We calculated the maximum zone-centre phonon frequency without LO shift and Poisson's ratio of 15 crystals that contain silver with PET-MAD-S 1.6, using UPET 0.3.1. The table collects the results.

| crystal | structure | max. phonon at Γ, no LO shift (cm⁻¹) | Poisson's ratio |
|---|---|---|---|
| InCuAgSn | Pm | 183.2 | 0.412 |
| Nb2CuAg | P4mm | 234.9 | 0.409 |
| Cu2AgSn | Heusler | 154.3 | 0.390 |
| Ag2SnTe2Se | Cmc2_1 | 190.7 | 0.388 |
| Ag2AuPd | Pmm2 | 172.5 | 0.365 |
| Cu2AgPt | Pmm2 | 202.7 | 0.356 |
| AlAg | WC type | 235.7 | 0.356 |
| AlCuAg2 | Pmm2 | 265.4 | 0.347 |
| CaZrAg2Pb2 | P-62m | 219.5 | 0.339 |
| LuAg | CsCl type | 112.1 | 0.322 |
| AgPN2 | I-42d | 1067.7 | 0.314 |
| ZrAg2WO6 | R-3 | 868.8 | 0.313 |
| SrAgSi3 | I4mm | 350.5 | 0.312 |
| Li2Ag | P6/mmm | 398.4 | 0.302 |
| Li5AgCl6 | P-3m1 | 398.2 | 0.269 |

Crystals with a higher Poisson's ratio mostly have a lower maximum zone-centre phonon frequency without LO shift. Compare Nb2CuAg and LuAg. The Poisson's ratio of Nb2CuAg is higher, 0.409 against 0.322, but its maximum zone-centre phonon frequency without LO shift is higher: 234.9 cm⁻¹ against 112.1 cm⁻¹.